### Table of density, volume per atom and density of states near the Fermi level: crystals of space group I4/mmm

For 8 crystals of space group I4/mmm, the density, volume per atom and density of states near the Fermi level given here were computed at the LDA level using GPAW. The mean atomic mass requires no calculation beyond the chemical formula of each crystal. It is known that LDA usually underestimates volumes slightly. The calculated densities are therefore slightly too high.

```
crystal   mean atomic mass (u)  density (g/cm³)  volume per atom (Å³)  DOS within 0.2 eV of the Fermi level (states/eV per atom)
ZrNi2Si2                    53             6.71                13.109                                                       0.57
CaPt2P2                     98            10.03                16.302                                                       0.35
HfCo2Si2                    71             9.20                12.727                                                       0.50
P                           31             3.50                14.703                                                       0.56
CaRh2P2                     62             6.79                15.062                                                       0.56
ZrPd2Si2                    72             7.85                15.233                                                       0.54
ZrPt2Si2                   108            11.51                15.507                                                       0.66
BaRu2As2                    98             7.99                20.333                                                       0.34
```

A higher mean atomic mass usually goes with a larger volume per atom in this table. A case that does not fit is the comparison of HfCo2Si2 (mean atomic mass 71 u, volume per atom 12.727 Å³) with P (mean atomic mass 31 u, volume per atom 14.703 Å³), where the higher mean atomic mass is accompanied by a smaller volume per atom.